**Computed values for crystals of three elements: mean nearest-neighbour distance and minimum optical phonon frequency**

Calculated mean nearest-neighbour distance and minimum optical phonon frequency are given for 10 crystals of three elements. The calculations were done with PBE in VASP 6.6.1.

```
crystal     structure  mean nearest-neighbour distance (Å)  min. optical phonon at Γ (cm⁻¹)
Al3CuIr          P3m1                               2.4934                            135.8
Mg4ZnO5          Immm                               2.1219                            130.5
Ca3PbO          Pm-3m                               2.6406                             87.6
CaPdCl6           R-3                               2.4055                             84.3
Ti2SiGe          Pmmm                               2.6342                             80.7
MgSnP2           P3m1                               2.5073                             65.8
GaInSb2        Pmc2_1                               2.7368                             32.4
Ag3SbS3           R3c                               2.4447                             12.2
Sr3CdF8         Pm-3m                               2.4593                            -65.7
AgAuO    half-Heusler                               2.5180                           -297.2
```

The minimum optical phonon frequency ranges from -297.2 cm⁻¹ for AgAuO to 135.8 cm⁻¹ for Al3CuIr. Between minimum optical phonon frequency and mean nearest-neighbour distance, no clear connection appears in this table. A negative frequency in this table is to be read as an imaginary one. Its presence shows that the structure is not stable in this form.